For 12 crystals of space group Pm, the density, formation energy and mean nearest-neighbour distance were computed with PBEsol using VASP 6.6.1, and the results are given in the table. No calculation is involved in the mean atomic mass, which is obtained from the formula of each crystal.

```
crystal      density (g/cm³)  formation energy (eV/atom)  mean atomic mass (u)  mean nearest-neighbour distance (Å)
Ge3SnSe4               5.863                       -0.28                  81.6                                2.695
Cd3HgSe4               6.228                       -0.46                 106.7                                2.639
Hg4TeSe2S              7.894                       -0.16                 140.0                                2.621
Zn2TeSe                5.588                       -0.51                  84.3                                2.490
Ti3IrSi4               6.578                       -0.71                  56.0                                2.473
Si5Ge5Pb2              5.268                        0.21                  76.5                                2.436
Ni7PtSi6Ge2            7.604                       -0.55                  57.5                                2.297
CoNi5Pd2Si8            6.580                       -0.59                  49.4                                2.281
Fe3NiP4                6.514                       -0.72                  43.8                                2.198
TaNb2VC2N2             9.357                       -0.78                  58.7                                2.176
K8Si3SnO12             3.293                       -2.13                  29.5                                2.060
Na2TaNbO6              5.599                       -2.65                  41.6                                2.045
```

There is a general tendency for the mean nearest-neighbour distance to be larger when the formation energy is higher. Against this tendency, the mean nearest-neighbour distance of Si5Ge5Pb2 is smaller than that of Cd3HgSe4, 2.436 Å as opposed to 2.639 Å, even though Si5Ge5Pb2 has the higher formation energy of the two (0.21 eV/atom as opposed to -0.46 eV/atom). Averaged over the 3 crystals that contain germanium, the formation energy is -0.21 eV/atom. The remaining crystals give a mean of -0.97 eV/atom. Values of the formation energy extend from 0.21 eV/atom in the case of Si5Ge5Pb2 to -2.65 eV/atom in the case of Na2TaNbO6.